### Table of effective hole mass, band gap and effective electron mass for crystals of space group P3m1

Here are 7 crystals of space group P3m1 with their effective hole mass, band gap and effective electron mass. The values were calculated with PBEsol, using SIESTA 5.4.2. The mean atomic mass column did not need any calculation, since it comes straight from the chemical formula.

```
crystal     mean atomic mass (u)  hole mass (mₑ)  band gap (eV)  electron mass (mₑ)
Ga2InP3                       58             0.2          0.957               0.086
Y4AlInN6                      48             2.2          1.063               0.293
CdSnTeS                       98             0.4          0.453               0.385
SiC5                          15             0.5          1.082               0.418
Mg3HgTe2S2                    74             0.3          0.621               0.145
Ga3InP4                       56             0.3          0.831               0.160
CdPbSe2                      119             0.6          0.881               0.342
```

The band gap is largest for SiC5 (1.082 eV) and smallest for CdSnTeS (0.453 eV). As a rough guide, the crystals whose mean atomic mass is higher are mostly the ones whose band gap is smaller. An example that does not fit is CdPbSe2, whose mean atomic mass of 119 u is higher than the 74 u of Mg3HgTe2S2, while its band gap, at 0.881 eV, is larger than the 0.621 eV of Mg3HgTe2S2. With PBEsol, calculated band gaps are usually smaller than measured ones.